### Crystals that contain manganese: maximum lasting d-shell moment and quasiparticle mass enhancement

The following table contains maximum lasting d-shell moment and quasiparticle mass enhancement for 12 crystals that contain manganese. The values were calculated with w2dynamics 1.1.5 on the bands of Quantum ESPRESSO 7.5 at the PBEsol+DMFT level. All crystal structures had first been relaxed with PBEsol before the values were calculated. The calculations assume a paramagnet at 600 K.

| crystal | structure | max. lasting moment of a d shell (μB) | mass enhancement |
|---|---|---|---|
| Mn2FeNi | P2/m | 1.456 | 2.6 |
| Ti2MnAl2FePd2 | P-4m2 | 0.735 | 1.7 |
| MnGe2 | I4/mcm | 1.154 | 2.4 |
| MnSi | P2_13 | 0.634 | 1.8 |
| Mn2C | I4/mcm | 0.508 | 1.6 |
| MnFe | R-3m | 0.655 | 1.8 |
| MnSi2 | P4/mmm | 0.226 | 1.2 |
| MnGe | P2_13 | 1.273 | 2.7 |
| Ti2MnAl2FePt2 | P-4m2 | 1.009 | 2.5 |
| Sr3MnN3 | P6_3/m | 1.569 | 2.8 |
| Mn3Ir | P6_3/mmc | 0.365 | 1.5 |
| Mn3FeIr12 | Im-3m | 1.491 | 2.0 |

Among the crystals listed, Sr3MnN3 has the largest quasiparticle mass enhancement, at 2.8, and MnSi2 the smallest, at 1.2. Crystals with a larger maximum lasting d-shell moment tend to have a larger quasiparticle mass enhancement as well. Against this trend, the quasiparticle mass enhancement of Mn3FeIr12 (2.0) is smaller than that of MnGe (2.7), even though the maximum lasting d-shell moment of Mn3FeIr12 (1.491 μB) is larger than that of MnGe (1.273 μB).